Tin vacancies and their outward shift of the neighbours, maximum gap near the Fermi level and maximum shift of a host atom

The outward shift of the neighbours, maximum gap near the Fermi level and maximum shift of a host atom shown here for 8 tin vacancies were obtained by calculation, with LDA as the method and VASP as the program.

| crystal | crystal structure | defect | mean outward shift of neighbours (Å) | max. gap near the Fermi level (eV) | max. shift of a host atom (Å) |
|---|---|---|---|---|---|
| SnO2 | P4_2/mnm | Sn vacancy, +3% biaxial strain in the (001) plane, cell of 23 atoms | 0.1 | 1.194 | 0.1 |
| SnC | zinc blende | Sn vacancy, cell of 31 atoms | 0.2 | 0.557 | 0.2 |
| Ge2SnTe2Se | P3m1 | Sn vacancy, cell of 23 atoms | 0.1 | 0.276 | 0.2 |
| Mg2SiSnN4 | I-4 | Sn vacancy, cell of 31 atoms | 0.3 | 1.295 | 0.3 |
| NaSnP | P6_3mc | Sn vacancy, cell of 23 atoms | -0.3 | 0.381 | 0.4 |
| HfGeSn2O8 | Cmm2 | Sn vacancy (site 2 of 2), cell of 23 atoms | 0.2 | 2.359 | 0.4 |
| Be2SiSnN4 | I-4 | Sn vacancy, cell of 31 atoms | 0.5 | 3.125 | 0.6 |
| Cs2SnCl6 | Fm-3m | Sn vacancy, cell of 35 atoms | -0.2 | 1.161 | 1.2 |

The outward shift of the neighbours and the maximum gap near the Fermi level tend to move together. A larger outward shift of the neighbours usually comes with a larger maximum gap near the Fermi level, but not in every case. The tendency does not always hold. For the Sn vacancy in SnC the outward shift of the neighbours is 0.2 Å, for the Sn vacancy in SnO2 it is 0.1 Å. The maximum gap near the Fermi level of the Sn vacancy in SnC is 0.557 eV, which is smaller than the 1.194 eV of the Sn vacancy in SnO2. Of all the crystals listed, the Sn vacancy in Be2SiSnN4 has the largest maximum gap near the Fermi level (3.125 eV) and the Sn vacancy in Ge2SnTe2Se the smallest (0.276 eV).